Point defects in crystals that contain tin: substitution energy and distance to the site's neighbours

Here are 20 point defects in crystals that contain tin, with their substitution energy and distance to the site's neighbours as calculated with PET-OMAD-S using UPET.

| crystal | crystal structure | defect | substitution energy (eV) | mean distance to neighbours (Å) |
|---|---|---|---|---|
| AlCuSn2O6 | R3 | Cd-doped, cell of 40 atoms | 4.49 | 2.25 |
| Si4Ge3Sn | R3m | Mg-doped, cell of 32 atoms | 1.00 | 2.53 |
| SiGeSn | P3m1 | Tl-doped, cell of 24 atoms | 0.82 | 2.60 |
| SnPbTeS | R3m | Ag-doped, cell of 28 atoms | 0.76 | 2.92 |
| HfCdAu2Sn2 | R3m | P-doped, cell of 24 atoms | 0.75 | 3.08 |
| SnPbSe2 | P1 | Bi-doped, cell of 24 atoms | 0.56 | 2.97 |
| Cd2SnSeS2 | I4mm | Ag-doped, cell of 30 atoms | 0.55 | 2.75 |
| Ge11Sn5 | Pmm2 | Sb-doped, cell of 32 atoms | 0.41 | 2.69 |
| SiGe2Sn | Pm | In-doped, cell of 24 atoms | 0.37 | 2.58 |
| Ba2TaSnO6 | P4/mmm | Nb-doped, cell of 40 atoms | 0.30 | 2.06 |
| Sn4As3P | Pm-3m | Sb-doped, cell of 32 atoms | 0.29 | 2.85 |
| SiSn | P3m1 | P-doped, cell of 24 atoms | 0.25 | 2.45 |
| Li5AlAgSn | R3m | Mg-doped, cell of 32 atoms | 0.22 | 3.03 |
| KAu4Sn2 | I4/mcm | Rb-doped, cell of 28 atoms | 0.15 | 3.48 |
| SiGe6Sn | P3m1 | Al-doped, cell of 32 atoms | -0.08 | 2.44 |
| CoSnO2 | R-3m | In-doped, cell of 28 atoms | -0.16 | 2.27 |
| SnPbTeSe | R3m | Br-doped, cell of 28 atoms | -0.60 | 3.25 |
| Si2Ge2SnC | P3m1 | N-doped, cell of 24 atoms | -0.82 | 1.82 |
| Cu2HgSnS4 | I-42m | Cd-doped, cell of 32 atoms | -0.84 | 2.53 |
| Si3SnC4 | P3m1 | N-doped, −1.5% biaxial strain in the (0001) plane, cell of 32 atoms | -1.25 | 1.95 |

Cd-doped AlCuSn2O6 tops the list for substitution energy with 4.49 eV, while N-doped Si3SnC4 comes last with -1.25 eV. Knowing the distance to the site's neighbours of a crystal here says little about its substitution energy. Cd-doped AlCuSn2O6 and In-doped CoSnO2 have nearly the same distance to the site's neighbours, 2.25 Å and 2.27 Å, but clearly different substitution energies: 4.49 eV and -0.16 eV.